## Summary of densities in crystals of three elements

For 10 crystals of three elements, densities were calculated with HSE06 in the unnamed code and are tabulated below. Mean atomic masses come directly from the formulas, not from the calculations.

```json
[
  {"crystal": "Si5SnN8 (Pm)", "density (g/cm³)": 3.9, "mean atomic mass (u)": 26.51},
  {"crystal": "CaCu2O3 (Pmmn)", "density (g/cm³)": 4.8, "mean atomic mass (u)": 35.86},
  {"crystal": "CaPd4O8 (R-3m)", "density (g/cm³)": 5.4, "mean atomic mass (u)": 45.67},
  {"crystal": "TaV3C4 (Pm-3m)", "density (g/cm³)": 8.4, "mean atomic mass (u)": 47.73},
  {"crystal": "CaCd3O4 (Pm-3m)", "density (g/cm³)": 7.0, "mean atomic mass (u)": 55.16},
  {"crystal": "ZnWN2 (P6_3/mmc)", "density (g/cm³)": 11.8, "mean atomic mass (u)": 69.31},
  {"crystal": "NbNi2Rh (P4/mmm)", "density (g/cm³)": 10.2, "mean atomic mass (u)": 78.30},
  {"crystal": "Ca4Bi2O (I4/mmm)", "density (g/cm³)": 5.3, "mean atomic mass (u)": 84.90},
  {"crystal": "AgInTe2 (C2/m)", "density (g/cm³)": 7.3, "mean atomic mass (u)": 119.47},
  {"crystal": "NbZnAu6 (P4/mmm)", "density (g/cm³)": 16.0, "mean atomic mass (u)": 167.51}
]
```

- Broadly, a crystal with a higher mean atomic mass also has a higher density.
- This does not hold for Ca4Bi2O and TaV3C4. Although Ca4Bi2O has the higher mean atomic mass (84.90 u against 47.73 u), its density of 5.3 g/cm³ is lower than the 8.4 g/cm³ of TaV3C4.
- Although the atoms of Ca4Bi2O are heavier, Ca4Bi2O is the less dense of the two. Its volume per atom, 26.547 Å³, exceeds that of TaV3C4, 9.387 Å³, and this accounts for the difference.
- The 4 crystals that contain calcium have a mean density of 5.6 g/cm³, the others one of 9.6 g/cm³.
- With 16.0 g/cm³, NbZnAu6 tops the table in density. At the bottom is Si5SnN8, with 3.9 g/cm³.